Results for bismuth-doped crystals that contain selenium: distance to the site's neighbours and density of states near the Fermi level

Below are calculated values of distance to the site's neighbours and density of states near the Fermi level for 15 bismuth-doped crystals that contain selenium. All calculations used PBE+D3(BJ) in VASP.

\begin{tabular}{lrrrr}
\hline
crystal & crystal structure & defect & mean distance to neighbours (Å) & DOS within 0.4 eV of the Fermi level (states/eV per atom) \\
\hline
Ta2TeSe3 & P3m1 & Bi-doped, cell of 36 atoms & 2.9297 & 0.59 \\
TaSe2 & P6\_3/mmc & Bi-doped, cell of 36 atoms & 2.9565 & 0.55 \\
VMoSe4 & P-6m2 & Bi-doped, cell of 24 atoms & 2.7715 & 0.55 \\
ScNbSe2S2 & P3m1 & Bi-doped, cell of 24 atoms & 2.6914 & 0.46 \\
Sn2TeSeS2 & P3m1 & Bi-doped, +1\% biaxial strain in the (0001) plane, cell of 24 atoms & 2.8472 & 0.39 \\
TiSeS & P3m1 & Bi-doped, cell of 36 atoms & 2.9681 & 0.37 \\
NbSnSe2S2 & P3m1 & Bi-doped, cell of 24 atoms & 2.9719 & 0.37 \\
TiSnSe4 & P2/m & Bi-doped, cell of 24 atoms & 2.8608 & 0.34 \\
TiPtTe2Se2 & Pm & Bi-doped, cell of 24 atoms & 2.9621 & 0.33 \\
TaSn2Se6 & P-3m1 & Bi-doped, cell of 36 atoms & 2.8131 & 0.32 \\
Hf4Te3Se3S2 & P3m1 & Bi-doped, cell of 36 atoms & 2.9285 & 0.29 \\
TiSn2Se5S & Cm & Bi-doped, cell of 27 atoms & 2.8276 & 0.29 \\
NbWSe2S2 & P3m1 & Bi-doped, cell of 24 atoms & 2.7237 & 0.27 \\
ZrSnTeSe3 & P3m1 & Bi-doped, cell of 24 atoms & 2.8561 & 0.26 \\
ZrTiSe4 & P2/m & Bi-doped, +2.4\% biaxial strain in the (100) plane, cell of 24 atoms & 2.8600 & 0.22 \\
\hline
\end{tabular}

In this table, the distance to the site's neighbours and the density of states near the Fermi level show no clear relation. For the 3 crystals that contain tantalum, the mean density of states near the Fermi level is 0.49 states/eV per atom, compared with 0.35 states/eV per atom for the others.